Band gap and effective electron mass of crystals of four elements

The values in the table were obtained from PBEsol calculations in VASP and cover the band gap and effective electron mass of 10 crystals of four elements. The mean atomic mass was derived from the formula of each crystal rather than calculated. Band gaps calculated with PBEsol are usually smaller than measured ones.

\begin{tabular}{lrrr}
\hline
crystal & mean atomic mass (u) & band gap (eV) & electron mass (mₑ) \\
\hline
LaAlSi2O7 (C2) & 30 & 4.663 & 0.491 \\
LuScSi2O7 (C2/c) & 35 & 4.473 & 2.638 \\
Zn4AlGaO7 (P6\_3/mmc) & 36 & 1.126 & 0.231 \\
Al3CuP2Se2 (P-4m2) & 46 & 0.878 & 0.402 \\
ZnSnPbCl6 (P312) & 67 & 1.457 & 0.328 \\
BaZr2PbS6 (P4/mmm) & 72 & 0.388 & 0.234 \\
Sn4TeSe4S3 (P3m1) & 85 & 0.452 & 0.397 \\
Ag5IBrCl3 (Imm2) & 85 & 0.533 & 0.208 \\
Cd5SnSe4S2 (P3m1) & 88 & 0.600 & 0.141 \\
Mg2HgTe2S (P3m1) & 89 & 0.616 & 0.093 \\
\hline
\end{tabular}

LaAlSi2O7 gave the largest band gap of all the crystals listed (4.663 eV), and BaZr2PbS6 gave the smallest band gap (0.388 eV). On the whole, the mean atomic mass was lower where the band gap was larger, although the tendency was not strict. The tendency did not hold for Mg2HgTe2S and BaZr2PbS6. Although the band gap of Mg2HgTe2S was larger (0.616 eV, compared with 0.388 eV), its mean atomic mass came out higher (89 u, compared with 72 u).